# Table of degree of spin polarisation near the Fermi level, volume per atom, density and maximum atomic spin moment for crystals that contain ruthenium

The data set covers 10 crystals that contain ruthenium. For each of them the degree of spin polarisation near the Fermi level, volume per atom, density and maximum atomic spin moment were calculated in the unnamed code with PBE, and the results are listed in the table.

| crystal | structure | degree of spin polarisation (%) | volume per atom (Å³) | density (g/cm³) | max. spin moment of an atom (μB) |
|---|---|---|---|---|---|
| MnRuAs | P-62m | 38.23 | 14.8 | 8.635 | 3.586 |
| BaSrHfRuO6 | F-43m | 97.71 | 13.6 | 7.335 | 1.080 |
| Sr2RuGeO6 | I4/m | 98.13 | 12.0 | 6.145 | 1.043 |
| Ti2MnRu | P4/mmm | 43.62 | 14.0 | 7.487 | 0.714 |
| NbRuPb2O6 | P4/mmm | 53.25 | 13.2 | 8.877 | 0.661 |
| TaRuO4 | Cmmm | 49.60 | 11.5 | 8.318 | 0.597 |
| Ca2TaRuO6 | I4/m | 93.45 | 12.1 | 6.265 | 0.583 |
| CuAuPtRu | Pmm2 | 9.45 | 15.0 | 15.416 | 0.486 |
| NiPdRu | Fmm2 | 12.09 | 13.7 | 10.731 | 0.416 |
| RuMo | CsCl type | 18.38 | 15.1 | 10.869 | 0.353 |

The density is highest for CuAuPtRu, with 15.416 g/cm³, and lowest for Sr2RuGeO6, with 6.145 g/cm³. The densities and degrees of spin polarisation near the Fermi level in the table broadly move in opposite directions, so that a crystal with a higher density usually has a lower degree of spin polarisation near the Fermi level. Set against Ti2MnRu, NbRuPb2O6 breaks the pattern: with 8.877 g/cm³ its density is higher than the 7.487 g/cm³ of Ti2MnRu, but with 53.25 % its degree of spin polarisation near the Fermi level is higher than the 43.62 % of Ti2MnRu. Taken together, the 5 crystals in the table that contain oxygen reach a mean density of 7.388 g/cm³, while the others average 10.628 g/cm³.